# Calculated band gaps of crystals of space group Cm

The values in the table below are the band gaps of 7 crystals of space group Cm, calculated with LDA using PySCF. Before these calculations, the structures were relaxed with r2SCAN. The mean atomic mass is listed only for reference, since it follows from the formula rather than from the calculations.

| crystal | band gap (eV) | mean atomic mass (u) |
|---|---|---|
| Al2InAsP2 | 1.5 | 51 |
| Al2InSbP2 | 1.1 | 59 |
| GaBP2 | 0.9 | 36 |
| Ge2TeSe | 0.5 | 88 |
| Al2InBiP2 | 0.4 | 73 |
| Ge2Sn2Te3Se | 0.4 | 106 |
| AlIn3As4 | 0.0 | 84 |

Al2InAsP2 comes out with the largest band gap in the table (1.5 eV), and AlIn3As4 with the smallest band gap (0.0 eV). The mean atomic mass and the band gap broadly run against each other here, so that a higher mean atomic mass usually comes with a smaller band gap. Ge2TeSe and Al2InBiP2 go against the trend. With a mean atomic mass of 88 u, Ge2TeSe lies above Al2InBiP2 at 73 u, while its band gap is larger, at 0.5 eV against 0.4 eV. Take Al2InAsP2 1.5 eV, Al2InSbP2 1.1 eV, Al2InBiP2 0.4 eV, where one element moves down its group and the rest stay the same. The band gap goes down at every step. If you separate out the 4 crystals that contain phosphorus, their mean band gap is 1.0 eV, against 0.3 eV for the remaining ones.